Calculated volume per atom and density of elemental crystals

The following table holds calculated volume per atom and density for 8 elemental crystals. We run all calculations with PBE+D2 in ABINIT.

```
crystal        volume per atom (Å³)  density (g/cm³)
Be (hcp)                       7.66             1.95
Ru (hcp)                      13.29            12.63
Pd (hcp)                      14.77            11.96
Ge (Cmmm)                     18.32             6.58
Ge (P6_3/mmc)                 22.51             5.36
As (P6/mmm)                   24.59             5.06
Sn (I4_1/amd)                 26.91             7.33
In (fcc)                      27.79             6.86
```

We find no clear link between density and volume per atom in these data. The density follows from two numbers: the mean atomic mass and the volume per atom. Dividing the first, in u, by the second, in Å³, and multiplying by 1.6605 yields g/cm³. Ru shows the highest density in the table, at 12.63 g/cm³, while Be has the lowest, at 1.95 g/cm³.